### Calculated density and mean nearest-neighbour distance for crystals that contain tin

For 14 crystals that contain tin I give here the density and mean nearest-neighbour distance. The values come from my own calculations with MACE-MPA-0, run in MACE.

```
crystal              density (g/cm³)  mean nearest-neighbour distance (Å)
HfGeSn2N4 (Cm)                   7.2                                1.996
HfZn4SnO8 (F-43m)                6.8                                2.034
La2ZnSnO6 (R-3)                  6.9                                2.140
CaMnSnO4 (Imma)                  4.6                                2.143
SiSnS4 (Fmm2)                    2.6                                2.233
Si11Sn (C2)                      2.7                                2.388
SnPb4C3 (P-43m)                  8.7                                2.449
SiSn (Cm)                        4.5                                2.498
SiGe5Sn2 (R3m)                   5.1                                2.524
Zn3Pd3GeSn (Pm)                  9.2                                2.677
SnSe2 (Fd-3m)                    5.5                                2.755
Sn4Pb6Te6SeS3 (C2)               7.0                                3.058
Sc2AgSn (F-43m)                  6.0                                3.058
Sn2Pb3Te3Se2 (Imm2)              7.2                                3.117
```

The mean nearest-neighbour distance ranges from 1.996 Å for HfGeSn2N4 to 3.117 Å for Sn2Pb3Te3Se2. In this table the mean nearest-neighbour distance and the density show no clear relation.